Below are 9 point defects in crystals that contain carbon with their density of states near the Fermi level, distance to the site's neighbours and change in volume per atom. All values were calculated with HSE06 in the unnamed plane-wave code.

```json
[
  {"crystal": "Sc2C", "crystal structure": "CdI2 type", "defect": "25% Ge", "DOS within 0.4 eV of the Fermi level (states/eV per atom)": 0.6, "mean distance to neighbours (Å)": 2.57, "change in volume (%)": 11.01},
  {"crystal": "Ti10Ga6C", "crystal structure": "P-31m", "defect": "3.33% Ta", "DOS within 0.4 eV of the Fermi level (states/eV per atom)": 0.6, "mean distance to neighbours (Å)": 2.70, "change in volume (%)": 0.19},
  {"crystal": "TaC", "crystal structure": "rock salt", "defect": "12.5% Al", "DOS within 0.4 eV of the Fermi level (states/eV per atom)": 0.3, "mean distance to neighbours (Å)": 2.17, "change in volume (%)": -1.48},
  {"crystal": "Ti2GaC", "crystal structure": "P6_3/mmc", "defect": "25% Si", "DOS within 0.4 eV of the Fermi level (states/eV per atom)": 0.4, "mean distance to neighbours (Å)": 2.70, "change in volume (%)": 4.76},
  {"crystal": "Y8C3N", "crystal structure": "R-3m", "defect": "3.12% Hf", "DOS within 0.4 eV of the Fermi level (states/eV per atom)": 0.5, "mean distance to neighbours (Å)": 2.21, "change in volume (%)": -1.03},
  {"crystal": "B13C2", "crystal structure": "R-3m", "defect": "7.69% N", "DOS within 0.4 eV of the Fermi level (states/eV per atom)": 0.1, "mean distance to neighbours (Å)": 1.80, "change in volume (%)": -4.45},
  {"crystal": "Ga2Mo2C", "crystal structure": "P6_3/mmc", "defect": "6.25% V", "DOS within 0.4 eV of the Fermi level (states/eV per atom)": 0.3, "mean distance to neighbours (Å)": 2.01, "change in volume (%)": -0.70},
  {"crystal": "Ta4AlC3", "crystal structure": "P6_3/mmc", "defect": "12.5% Ti", "DOS within 0.4 eV of the Fermi level (states/eV per atom)": 0.2, "mean distance to neighbours (Å)": 2.18, "change in volume (%)": -1.39},
  {"crystal": "Nb2AlC", "crystal structure": "P6_3/mmc", "defect": "5.56% Sn", "DOS within 0.4 eV of the Fermi level (states/eV per atom)": 0.3, "mean distance to neighbours (Å)": 3.03, "change in volume (%)": 0.49}
]
```

The distance to the site's neighbours ranges from 1.80 Å for B13C2 with 7.69% N up to 3.03 Å for Nb2AlC with 5.56% Sn. There is a general tendency for the change in volume per atom to be larger where the distance to the site's neighbours is larger. Ta4AlC3 with 12.5% Ti goes against this: its distance to the site's neighbours is larger than that of Ga2Mo2C with 6.25% V (2.18 Å against 2.01 Å), yet its change in volume per atom is smaller (−1.39 % against −0.70 %).